Crystals of space group P-4c2 compared by density, lattice parameter a and band gap

Here we give calculated density, lattice parameter a and band gap for 10 crystals of space group P-4c2. All values come from PBEsol runs in VASP 6.6.1.

```
crystal,density (g/cm³),a (Å),band gap (eV)
Ru2Pb3,13.24,6.34,0.179
Co2Pb3,12.54,6.23,0.000
Ru2Sn3,9.85,6.17,0.000
Co2Sn3,9.00,6.03,0.000
Ru2Ge3,9.26,5.71,0.338
Ga3Co2,8.21,5.63,0.000
Os2Si3,11.04,5.61,0.688
Ru2Si3,6.98,5.55,0.368
Co2Si3,5.67,5.34,0.000
Fe2Si3,5.58,5.28,0.202
```

On the whole, entries whose density is higher also show a larger lattice parameter a. Os2Si3 runs against this trend: its density is higher than that of Co2Sn3 (11.04 g/cm³ against 9.00 g/cm³), yet its lattice parameter a, at 5.61 Å, is smaller than the 6.03 Å of Co2Sn3.

Down the group, the lattice parameter a rises at every step: Ru2Si3 5.55 Å, Ru2Ge3 5.71 Å, Ru2Sn3 6.17 Å, Ru2Pb3 6.34 Å. The largest lattice parameter a in the table belongs to Ru2Pb3 (6.34 Å), the smallest to Fe2Si3 (5.28 Å). With PBEsol, calculated band gaps tend to fall below the measured values.